## Computed density of states near the Fermi level and net spin moment per atom across crystals that contain arsenic

The table below lists the density of states near the Fermi level and net spin moment per atom of 8 crystals that contain arsenic, all calculated with rev-vdW-DF2 in VASP. The structures used here were relaxed beforehand with PBEsol.

| crystal | structure | DOS within 0.2 eV of the Fermi level (states/eV per atom) | net moment per atom (μB) |
|---|---|---|---|
| Cr3MoAs4 | P2/m | 0.7 | 0.880 |
| Cr2Cu2AsP | P4mm | 0.5 | 0.027 |
| Cr3RuAs4 | P2/m | 0.6 | 0.914 |
| Mn3Ni3AsP2 | P-6 | 0.6 | 0.748 |
| MnAs | Pnma | 0.6 | 0.788 |
| SrMn2As2 | P-3m1 | 0.7 | 0.920 |
| LiFeAs | P4/nmm | 0.6 | 0.092 |
| Fe2AsBr | P-6m2 | 0.9 | 0.911 |

If you sort by net spin moment per atom, SrMn2As2 comes out on top with 0.920 μB, while Cr2Cu2AsP sits at the bottom with 0.027 μB. On the whole, density of states near the Fermi level and net spin moment per atom rise together here: a higher density of states near the Fermi level usually comes with a larger net spin moment per atom. An example that goes the other way: the density of states near the Fermi level of Cr3MoAs4 (0.7 states/eV per atom) is higher than that of Cr3RuAs4 (0.6 states/eV per atom), and still Cr3MoAs4 has a smaller net spin moment per atom, 0.880 μB compared with 0.914 μB.